Given below are maximum atomic spin moment and formation energy of 13 crystals of space group Pnma that contain oxygen, as calculated with PBE+U using VASP 6.6.1. The mean atomic mass is not a calculated result. It follows from the formula.

| crystal | max. spin moment of an atom (μB) | formation energy (eV/atom) | mean atomic mass (u) |
|---|---|---|---|
| NaMnPO4 | 4.65 | -2.585 | 24.7 |
| FeSO4 | 3.77 | -1.862 | 25.3 |
| ScCrO3 | 2.91 | -3.128 | 29.0 |
| CrCuSiO4 | 3.07 | -2.200 | 29.7 |
| NaMnAsO4 | 4.64 | -2.031 | 31.0 |
| CaMnGeO4 | 4.63 | -2.574 | 33.1 |
| ZnNiGeO4 | 1.80 | -1.760 | 37.2 |
| SrInNiO4 | 2.07 | -1.811 | 46.4 |
| VTlNiO4 | 1.76 | -1.547 | 54.0 |
| HfMnO3 | 4.61 | -3.175 | 56.3 |
| RbCrPbO4 | 1.03 | -1.827 | 58.4 |
| CaGd2S3O | 6.86 | -2.651 | 66.7 |
| Tl2NiO4 | 1.76 | -0.856 | 75.9 |

At 6.86 μB, the maximum atomic spin moment of CaGd2S3O is the largest in the table. The smallest is that of RbCrPbO4, at 1.03 μB. Where the maximum atomic spin moment is larger, the formation energy is usually lower. Compare NaMnAsO4 (maximum atomic spin moment 4.64 μB, formation energy -2.031 eV/atom) with ScCrO3 (maximum atomic spin moment 2.91 μB, formation energy -3.128 eV/atom). NaMnAsO4 has the larger maximum atomic spin moment, yet the higher formation energy. The tendency is also broken by NaMnPO4 and HfMnO3. The maximum atomic spin moment of NaMnPO4 is larger than that of HfMnO3 (4.65 μB compared with 4.61 μB), yet NaMnPO4 shows a higher formation energy (-2.585 eV/atom compared with -3.175 eV/atom). The 4 crystals that contain nickel have a mean maximum atomic spin moment of 1.85 μB, the others a mean of 4.02 μB. With almost equal maximum atomic spin moment, 4.64 μB for NaMnAsO4 and 4.61 μB for HfMnO3, the two still differ clearly in formation energy (-2.031 eV/atom and -3.175 eV/atom).